We report the density, band gap and mean nearest-neighbour distance of 10 crystals of space group P3m1, calculated at the PW91 level with SIESTA 5.4.2. The mean atomic mass comes from the formula alone and needs no calculation.

```json
[
  {"crystal": "ScGaSb2", "mean atomic mass (u)": 89.55, "density (g/cm³)": 4.47, "band gap (eV)": 0.385, "mean nearest-neighbour distance (Å)": 2.76},
  {"crystal": "CdSiSbN", "mean atomic mass (u)": 69.07, "density (g/cm³)": 5.26, "band gap (eV)": 0.000, "mean nearest-neighbour distance (Å)": 2.10},
  {"crystal": "Zr5TaC4", "mean atomic mass (u)": 68.51, "density (g/cm³)": 7.37, "band gap (eV)": 0.000, "mean nearest-neighbour distance (Å)": 2.25},
  {"crystal": "ScGaAs2", "mean atomic mass (u)": 66.13, "density (g/cm³)": 4.15, "band gap (eV)": 0.737, "mean nearest-neighbour distance (Å)": 2.56},
  {"crystal": "Ga6SbAs2P3", "mean atomic mass (u)": 65.24, "density (g/cm³)": 4.57, "band gap (eV)": 0.000, "mean nearest-neighbour distance (Å)": 2.45},
  {"crystal": "SiPbC2", "mean atomic mass (u)": 64.83, "density (g/cm³)": 7.35, "band gap (eV)": 0.694, "mean nearest-neighbour distance (Å)": 2.00},
  {"crystal": "CdZnS2", "mean atomic mass (u)": 60.48, "density (g/cm³)": 4.31, "band gap (eV)": 1.429, "mean nearest-neighbour distance (Å)": 2.42},
  {"crystal": "ScGaP2", "mean atomic mass (u)": 44.16, "density (g/cm³)": 3.10, "band gap (eV)": 1.042, "mean nearest-neighbour distance (Å)": 2.46},
  {"crystal": "ScGaN2", "mean atomic mass (u)": 35.67, "density (g/cm³)": 4.46, "band gap (eV)": 2.247, "mean nearest-neighbour distance (Å)": 2.02},
  {"crystal": "AlInB2N4", "mean atomic mass (u)": 27.43, "density (g/cm³)": 4.77, "band gap (eV)": 0.903, "mean nearest-neighbour distance (Å)": 1.69}
]
```

The band gap and the mean atomic mass broadly move in opposite directions: where the band gap is larger, the mean atomic mass is mostly lower. For ScGaSb2 and Zr5TaC4 the pattern is reversed: ScGaSb2 leads in band gap (0.385 eV against 0.000 eV), yet its mean atomic mass is higher (89.55 u against 68.51 u). On average, the band gap is 0.128 eV for the 3 crystals that contain antimony and 1.007 eV for the others. As is usual for PW91, the band gaps are expected to be smaller than measured. Calculations with PW91 typically overestimate volumes slightly, so the densities are slightly underestimated. Whether each of these crystals can actually be made is not settled by such calculations, and some are known only on paper.